The table lists the volume per atom and density of 12 crystals of two elements, calculated with PBE+rVV10 in VASP 6.6.1. Unlike the other columns, the mean atomic mass requires no calculation, only the formula.

<table>
<tr><th>crystal</th><th>structure</th><th>volume per atom (Å³)</th><th>density (g/cm³)</th><th>mean atomic mass (u)</th></tr>
<tr><td>BN</td><td>R3m</td><td>9.21</td><td>2.2</td><td>12</td></tr>
<tr><td>SiC</td><td>zinc blende</td><td>10.45</td><td>3.2</td><td>20</td></tr>
<tr><td>AlCl</td><td>rock salt</td><td>27.37</td><td>1.9</td><td>31</td></tr>
<tr><td>TiSi2</td><td>Fddd</td><td>14.08</td><td>4.1</td><td>35</td></tr>
<tr><td>BeTe</td><td>zinc blende</td><td>22.50</td><td>5.0</td><td>68</td></tr>
<tr><td>ZnSe</td><td>zinc blende</td><td>23.25</td><td>5.2</td><td>72</td></tr>
<tr><td>CdS</td><td>wurtzite</td><td>25.70</td><td>4.7</td><td>72</td></tr>
<tr><td>GaAs</td><td>zinc blende</td><td>23.43</td><td>5.1</td><td>72</td></tr>
<tr><td>PtS2</td><td>CdI2 type</td><td>19.05</td><td>7.5</td><td>86</td></tr>
<tr><td>InAs</td><td>zinc blende</td><td>29.16</td><td>5.4</td><td>95</td></tr>
<tr><td>TaSe2</td><td>CdI2 type</td><td>22.17</td><td>8.5</td><td>113</td></tr>
<tr><td>PbTe</td><td>rock salt</td><td>34.61</td><td>8.0</td><td>167</td></tr>
</table>

No crystal in the table exceeds the density of TaSe2, which is 8.5 g/cm³. None falls below that of AlCl, which is 1.9 g/cm³. A higher mean atomic mass generally goes with a higher density. Compare AlCl and BN. The mean atomic mass is higher for AlCl (31 u) than for BN (12 u), while the density is lower for AlCl (1.9 g/cm³) than for BN (2.2 g/cm³). Density is the mean atomic mass over the volume per atom. The atoms of AlCl are heavier, but its volume per atom, 27.37 Å³, exceeds that of BN, 9.21 Å³, by enough to make AlCl the less dense crystal.